## Computed formation energy, effective electron mass and band gap across crystals of space group P4/mmm

Calculated formation energy, effective electron mass and band gap are given for 16 crystals of space group P4/mmm, using PBEsol as implemented in VASP 6.6.1. In general, PBEsol underestimates band gaps relative to measurement.

```
crystal     formation energy (eV/atom)  electron mass (mₑ)  band gap (eV)
CsScNb2O7                      -2.6859               0.459            1.0
CsRbBr2                        -1.8560               0.321            4.1
Ba2SrZr3O9                     -3.3848               0.486            3.1
SrZrSnPbO6                     -2.4190               0.429            2.0
BaHfSO2                        -2.8007               0.376            2.0
Ca3BN3                         -1.1802               0.355            0.5
Cs3KIBrCl2                     -1.8422               0.399            4.1
RbLiMgF4                       -3.0064               0.561            5.5
Sr2CaTi3O9                     -3.2613               0.535            1.8
Ti2SnPb3O9                     -2.0801               0.684            1.7
BaSrLi2H6                      -0.5646               0.372            1.7
Rb5PI2                         -0.7436               0.279            0.5
CaSc2ZrO6                      -2.9251               0.740            1.4
BaZr2PbS6                      -1.3828               0.234            0.4
AlPb2SbO6                      -1.7496               0.332            1.0
RbLaHf2S6                      -1.6485               0.234            0.3
```

Where the formation energy is higher, the effective electron mass is usually smaller. For BaSrLi2H6 and RbLaHf2S6, the trend is reversed: -0.5646 eV/atom against -1.6485 eV/atom in formation energy, but 0.372 mₑ against 0.234 mₑ in effective electron mass, so the effective electron mass of BaSrLi2H6 is larger. A mean effective electron mass of 0.281 mₑ is found for the 3 crystals that contain sulfur. The remaining crystals average 0.458 mₑ.